### Computed volume per atom and lattice parameter c for crystals of space group P-3m1 that contain antimony

For 8 crystals of space group P-3m1 that contain antimony, the volume per atom and lattice parameter c were calculated with LDA using Quantum ESPRESSO and are given below.

```
crystal	volume per atom (Å³)	c (Å)
Na3TaSb2O9	11.755	6.734
TaAg3Sb2O9	11.822	6.745
K3TaSb2O9	12.171	6.813
Mg3Sb2	24.930	7.109
CaMg2Sb2	26.696	7.348
SrMg2Sb2	28.517	7.644
BaCd2Sb2	30.277	7.870
BaMg2Sb2	30.567	7.970
```

The sequence of the crystals is the same whether they are sorted by volume per atom or by lattice parameter c. The mean lattice parameter c is 6.764 Å for the 3 crystals that contain oxygen and 7.588 Å for all others.

LDA usually gives volumes slightly smaller than measured, and so densities slightly too high.